# Crystals of space group P4/mbm that contain oxygen: mean nearest-neighbour distance and band gap

Calculated values (r2SCAN, VASP) of the mean nearest-neighbour distance and band gap for 8 crystals of space group P4/mbm that contain oxygen follow.

```
crystal	mean nearest-neighbour distance (Å)	band gap (eV)
CrOsO6	1.83	0.0
CrMoO6	1.84	0.0
Sr2MgWO6	2.06	0.0
AgNbO3	2.10	1.3
Sr2TiSnO6	2.11	2.4
Sr2HfRuO6	2.13	0.0
Sr2HfSnO6	2.17	3.7
Sr2ZrSnO6	2.18	3.6
```

Mean nearest-neighbour distance ranges from 1.83 Å for CrOsO6 to 2.18 Å for Sr2ZrSnO6. As a rule, a larger mean nearest-neighbour distance goes with a larger band gap, though not in every case. Sr2HfRuO6 goes against this: its mean nearest-neighbour distance is larger than that of AgNbO3 (2.13 Å against 2.10 Å), yet its band gap is smaller (0.0 eV against 1.3 eV).